Listed below are 6 crystals that contain zinc with their volume per atom and band gap, calculated in the unnamed plane-wave code at the PBEsol level. The calculations do not determine the mean atomic mass, which the formula gives.

| crystal | structure | mean atomic mass (u) | volume per atom (Å³) | band gap (eV) |
|---|---|---|---|---|
| ZnCd7Te8 | P3m1 | 117.07 | 33.3 | 0.72 |
| ZnTe | R3m | 96.49 | 27.9 | 1.25 |
| ZnAu2SiS4 | I-42m | 76.96 | 20.0 | 0.28 |
| EuZn2P2 | P-3m1 | 68.93 | 18.8 | 0.00 |
| MgZnCdCuO4 | Pm | 41.20 | 12.6 | 0.00 |
| Zn2Cd3O5 | R-3m | 54.80 | 11.6 | 0.00 |

Ordering the crystals by mean atomic mass shows that the band gap is generally larger where the mean atomic mass is higher. Compared with ZnTe, ZnCd7Te8 has a higher mean atomic mass (117.07 u against 96.49 u) but a band gap that is smaller (0.72 eV against 1.25 eV). This pair runs against the tendency. Band gaps calculated with PBEsol are usually smaller than measured ones.